Calculations with r2SCAN in the unnamed code yield the maximum atomic spin moment, distance to the site's neighbours and gap between filled and empty levels of the 12 germanium-doped crystals in the table.

```
crystal	crystal structure	defect	max. spin moment of an atom (μB)	mean distance to neighbours (Å)	gap between filled and empty levels (eV)
PtS	P4_2/mmc	Ge-doped, cell of 32 atoms	0.20	2.3826	0.000
MgTe	wurtzite	Ge-doped, cell of 36 atoms	0.70	2.7384	0.000
LuVO4	I4_1/a	Ge-doped, cell of 24 atoms	0.13	1.7675	0.000
SrRuP2O8	C2/m	Ge-doped, cell of 36 atoms	1.42	1.7511	0.000
BeTe	zinc blende	Ge-doped, cell of 54 atoms	0.40	2.3653	0.000
AlAgTe2	I-42d	Ge-doped, cell of 40 atoms	0.11	2.7572	0.052
ScNbO4	P2/c	Ge-doped, cell of 48 atoms	0.33	1.9109	0.070
Ca2NCl	R-3m	Ge-doped, cell of 28 atoms	0.32	2.7762	0.359
PbTiO3	P4mm	Ge-doped, cell of 30 atoms	0.49	2.4366	0.467
Na3InP2O8	C2/m	Ge-doped, cell of 56 atoms	0.66	1.7455	0.736
PbSb2S3O3	Cm	Ge-doped, cell of 27 atoms	0.36	1.8480	0.762
V2O5	Pmmn	Ge-doped, cell of 28 atoms	0.78	1.8319	1.450
```

Across these crystals, the maximum atomic spin moment gives no clear indication of the gap between filled and empty levels.